The volume per atom and density of crystals that contain iridium from calculation

For 11 crystals that contain iridium, the table gives the volume per atom and density as calculated with PBE in VASP 6.6.1. Unlike the other columns, the mean atomic mass follows directly from the formula.

```
crystal     structure  mean atomic mass (u)  volume per atom (Å³)  density (g/cm³)
Ir3B       Cu3Au type                 146.9                 13.16             18.5
IrRu2        P6_3/mmc                 131.5                 14.07             15.5
GaIr5           P-3m1                 171.8                 14.48             19.7
Al3GaIr          P3m1                  68.6                 16.69              6.8
Mg2Ir            R-3m                  80.3                 17.49              7.6
Cd2Ir          P6/mmm                 139.0                 18.13             12.7
NaIr2          I4/mmm                 135.8                 21.76             10.4
IrSi2Ge2       I4/mmm                  78.7                 23.12              5.7
IrPb2     cubic Laves                 202.2                 26.31             12.8
Al4Ir              Pm                  60.0                 26.70              3.7
Sr4Ir           Im-3m                 108.5                 40.79              4.4
```

- Of all entries, GaIr5 has the highest density and Al4Ir the lowest density, with 19.7 g/cm³ and 3.7 g/cm³.
- In general, the mean atomic mass is higher for crystals whose density is higher.
- Ir3B runs against this tendency: its density is higher than that of IrPb2 (18.5 g/cm³ vs. 12.8 g/cm³), but its mean atomic mass is lower (146.9 u vs. 202.2 u).
- With a volume per atom of 26.31 Å³ against 13.16 Å³ for Ir3B, IrPb2 has the lower density even though its atoms are heavier.
- Nearly equal density does not imply similar mean atomic mass: Cd2Ir and IrPb2 have 12.7 g/cm³ and 12.8 g/cm³, but 139.0 u and 202.2 u.

PBE usually gives volumes slightly larger than measured, and so densities slightly too low.